## Calculated net spin moment per atom and surface energy of films that contain chromium

Calculations with PBEsol in the unnamed code provided the net spin moment per atom and surface energy of the 8 films that contain chromium in the table.

```
crystal	crystal structure	film	net moment per atom (μB)	surface energy (J/m²)
Ti3CrN4(010)	C2/m	4.4 Å	0.2	2.91
TiCrCN(11-20)	R3m	4.4 Å	0.1	2.89
Ti2CrN3(001)	Immm	17.5 Å	0.3	2.80
CrCoSi2(001)	P2_1	9.0 Å	0.4	2.51
CrW2MoN4(010)	Cm	4.2 Å	0.1	2.47
TaCrN2(010)	Cm	4.1 Å	0.4	1.68
LuCrO3(100)	Pnma	5.5 Å	0.6	1.65
TaCrO4(100)	Pmn2_1	9.1 Å	0.5	1.27
```

Ti3CrN4(010) has the highest surface energy of all entries, 2.91 J/m², while TaCrO4(100) has the lowest surface energy, 1.27 J/m². In general, the surface energy is lower where the net spin moment per atom is larger.

One deviation concerns Ti2CrN3(001) and CrW2MoN4(010): with 0.3 μB against 0.1 μB, Ti2CrN3(001) has the larger net spin moment per atom, yet its surface energy, 2.80 J/m², is higher than the 2.47 J/m² of CrW2MoN4(010). For the 3 crystals that contain titanium, the mean surface energy is 2.87 J/m². For the remaining crystals it is 1.92 J/m².